# Crystals with the Heusler structure: Fermi velocity and density of states near the Fermi level

The table below lists the Fermi velocity and density of states near the Fermi level of 15 crystals with the Heusler structure. I calculated all values with PBE in FLEUR MaX-R8.1.

| crystal | mean Fermi velocity (×10⁵ m/s) | DOS within 0.2 eV of the Fermi level (states/eV per atom) |
|---|---|---|
| LiAg2Ge | 9.78 | 0.3 |
| Ta2OsMo | 5.22 | 0.3 |
| LiGaAg2 | 11.80 | 0.3 |
| Li2AlAg | 10.32 | 0.3 |
| Li2AgBi | 6.93 | 0.3 |
| Ga2AgAu | 11.64 | 0.4 |
| NbWMo2 | 6.98 | 0.5 |
| LiIn2Ru | 6.33 | 0.5 |
| Ni2AgSn | 6.02 | 0.6 |
| MnNi2Si | 3.94 | 0.7 |
| Al2NiMo | 4.00 | 0.8 |
| TiAl2Ag | 2.84 | 0.9 |
| NbAl2Ni | 2.66 | 1.0 |
| Ca2NdIn | 0.55 | 4.8 |
| Ba2NdIn | 0.67 | 5.2 |

I see a general tendency for the Fermi velocity to be lower when the density of states near the Fermi level is higher. It is a tendency, not a law. NbWMo2 and Ta2OsMo break the pattern. With 0.5 states/eV per atom, NbWMo2 has the higher density of states near the Fermi level (against 0.3 states/eV per atom for Ta2OsMo), while its Fermi velocity of 6.98 ×10⁵ m/s is higher than the 5.22 ×10⁵ m/s of Ta2OsMo. Likewise, Ga2AgAu has a higher density of states near the Fermi level than Li2AgBi (0.4 states/eV per atom and 0.3 states/eV per atom), while the Fermi velocity of Ga2AgAu, 11.64 ×10⁵ m/s, is higher than the 6.93 ×10⁵ m/s of Li2AgBi. Splitting the table in two, I get a mean Fermi velocity of 8.48 ×10⁵ m/s for the 7 crystals that contain silver and of 3.79 ×10⁵ m/s for the rest.